# Formation energy and volume per atom of crystals of space group C2/m

Using PBEsol in Quantum ESPRESSO, we calculated the formation energy and volume per atom of 12 crystals of space group C2/m, and the results are listed below. For mean atomic mass, the formula is all that is needed, so this column is not a calculated property.

```
crystal    mean atomic mass (u)  formation energy (eV/atom)  volume per atom (Å³)
HfTa2CrW2                160.01                      0.1031                 16.79
CrMoB8                    23.44                     −0.2600                  7.85
Ta5NbRu6                 133.67                     −0.2834                 15.51
NbSb2                    112.14                     −0.3225                 22.18
YSc2Ga3N6                 39.34                     −0.9510                 11.22
LiCuO2                    25.62                     −1.1612                  9.31
Y2InN3                    55.78                     −1.1982                 13.74
Sc5GaN6                   31.55                     −1.7526                 10.89
Ti5VN6                    31.19                     −1.8360                  9.15
Ti7NbN8                   33.75                     −1.8671                  9.46
Mg2P2O7                   20.23                     −2.6303                 10.74
La2Nb2O9                  46.74                     −2.8008                 14.57
```

In most cases, the crystals with a higher mean atomic mass also show a larger volume per atom. Exceptions exist. Take Ti5VN6: its mean atomic mass, 31.19 u, is higher than that of Mg2P2O7, 20.23 u. Yet its volume per atom, 9.15 Å³, is smaller than that of Mg2P2O7, 10.74 Å³. On average, the volume per atom is 15.43 Å³ for the 4 crystals that contain niobium, and 11.21 Å³ for the others.